Crystals that contain gallium: volume per atom, band gap and effective electron mass

The table lists the volume per atom, band gap and effective electron mass of 10 crystals that contain gallium, calculated with vdW-DF-cx in SIESTA.

| crystal | volume per atom (Å³) | band gap (eV) | electron mass (mₑ) |
|---|---|---|---|
| Al2GaInO6 (R3) | 10.034 | 2.9 | 0.277 |
| GaAlN2 (P3m1) | 11.132 | 2.8 | 0.224 |
| GaInCu2O4 (P-3m1) | 12.566 | 0.4 | 0.419 |
| Ga3Ru (P4_2/mnm) | 17.798 | 0.4 | 0.647 |
| Sc2GaInS6 (R3) | 20.739 | 1.6 | 1.134 |
| GaAlP2 (Cm) | 20.917 | 1.6 | 0.303 |
| GaSBr (Pmmn) | 22.430 | 1.3 | 0.564 |
| Ga3InSe3S (P3m1) | 25.069 | 0.6 | 0.107 |
| SrGa2Se4 (Cccm) | 27.026 | 1.8 | 0.328 |
| Ga2TeSe (P-3m1) | 27.612 | 0.4 | 0.075 |

Neither a rising nor a falling trend of the volume per atom with the effective electron mass can be identified in these data.